This table holds calculated longitudinal speed of sound and shear modulus for 13 crystals of four elements. The calculations used PW91 and were run in SIESTA.

| crystal | structure | longitudinal speed of sound (km/s) | shear modulus (GPa) |
|---|---|---|---|
| Li4H3IO3 | P2_1/m | 3.738 | 9 |
| Ag2ReTcO8 | I-4 | 3.297 | 13 |
| CsRbZrF6 | P3m1 | 3.345 | 13 |
| MgCdAsCl | P-6m2 | 4.100 | 16 |
| AlGaAg2Te4 | I-4 | 3.560 | 16 |
| AlIn3BiAs3 | Amm2 | 3.710 | 22 |
| LuZnAlPd | F-43m | 4.030 | 28 |
| Ba3In2Cl2O5 | I4/mmm | 4.295 | 29 |
| BaCaTi2O6 | P4mm | 5.512 | 36 |
| NaLiNb2O6 | R3 | 5.969 | 42 |
| Ba2SnPbO6 | P4/mmm | 5.372 | 73 |
| Sr2NbSnO6 | P4/mmm | 6.110 | 73 |
| YAlIn2N4 | Cmmm | 6.534 | 90 |

YAlIn2N4 has the highest shear modulus in the table, at 90 GPa. Li4H3IO3 has the lowest, at 9 GPa. Crystals with a higher shear modulus mostly have a higher longitudinal speed of sound as well. Compare AlGaAg2Te4 with Li4H3IO3. The shear modulus is 16 GPa for AlGaAg2Te4 and 9 GPa for Li4H3IO3. The longitudinal speed of sound is 3.560 km/s for AlGaAg2Te4 and 3.738 km/s for Li4H3IO3, so AlGaAg2Te4 has the lower longitudinal speed of sound despite its higher shear modulus.